Computed density and mean nearest-neighbour distance across crystals of space group Amm2 that contain phosphorus

Using CP2K with PBE, the density and mean nearest-neighbour distance were calculated for 15 crystals of space group Amm2 that contain phosphorus, and the table below gives the values. Unlike the other columns, the mean atomic mass is not calculated but follows directly from the formula.

| crystal | density (g/cm³) | mean nearest-neighbour distance (Å) | mean atomic mass (u) |
|---|---|---|---|
| GaIn3P4 | 4.4 | 2.491 | 67 |
| Al4SbP3 | 2.9 | 2.425 | 40 |
| Li5PS4Cl2 | 1.9 | 2.246 | 22 |
| Li6SbPTe8 | 4.3 | 2.747 | 76 |
| Au4SiPbP4 | 9.2 | 2.378 | 115 |
| Sr2Zr2P3Cl3 | 3.7 | 2.685 | 56 |
| Ta3W3B2P2 | 14.6 | 2.331 | 118 |
| TaWMoP3 | 10.2 | 2.481 | 92 |
| GaIn3As2P2 | 4.9 | 2.541 | 78 |
| In4As3P | 5.1 | 2.642 | 89 |
| Ta2Nb3P5 | 8.3 | 2.542 | 80 |
| Ga2In2Sb3P | 5.1 | 2.637 | 96 |
| Al3InP4 | 3.0 | 2.404 | 40 |
| GaIn3AsP3 | 4.6 | 2.505 | 73 |
| AlInB2P4 | 3.5 | 2.153 | 36 |

Among these crystals, the highest density belongs to Ta3W3B2P2 (14.6 g/cm³) and the lowest density to Li5PS4Cl2 (1.9 g/cm³). On the whole, a higher mean atomic mass goes with a higher density in this table. Against this trend, Al4SbP3 has a higher mean atomic mass than AlInB2P4 (40 u and 36 u), but a density that is lower, 2.9 g/cm³ as opposed to 3.5 g/cm³. Although its atoms are heavier, Al4SbP3 is the less dense of the two. The reason is that they take up more room, with a volume per atom of 23.02 Å³ against 17.09 Å³ for AlInB2P4, and density is mean atomic mass divided by volume per atom.

With PBE, calculated volumes are usually a little too large, and the densities correspondingly a little too low.